Volume per atom, elastic constant C11, transverse speed of sound and Young's modulus in crystals that contain nickel

Below are volume per atom, elastic constant C11, transverse speed of sound and Young's modulus for 9 crystals that contain nickel. The values come from PET-OMat-S calculations run in UPET 0.3.1.

```
crystal                volume per atom (Å³)  C11 (GPa)  transverse speed of sound (km/s)  Young's modulus (GPa)
NiRu2 (CdI2 type)                      13.0      461.8                               3.4                    326
Co2Ni (I4/mmm)                         10.8      336.6                               3.2                    242
ZnBe6Ni (R-3m)                          8.9      280.9                               3.8                    153
ThNi5 (P6/mmm)                         13.9      245.9                               2.6                    180
NbIn2Ni9 (P4/mmm)                      12.8      243.2                               2.9                    201
TbNiSb (half-Heusler)                  21.5      198.5                               2.6                    149
NiSiGe (half-Heusler)                  14.5      174.6                               2.2                     84
Co2NiTe4 (spinel)                      21.2      135.7                               2.0                     83
LiLaNi (P-62m)                         20.4       62.4                               1.8                     48
```

461.8 GPa for NiRu2 is the highest elastic constant C11 listed. The lowest is 62.4 GPa, for LiLaNi. Crystals with a higher elastic constant C11 mostly have a higher Young's modulus as well. The tendency does not always hold. For ZnBe6Ni, the elastic constant C11 is higher than for NbIn2Ni9 (280.9 GPa against 243.2 GPa), and still its Young's modulus is lower (153 GPa against 201 GPa).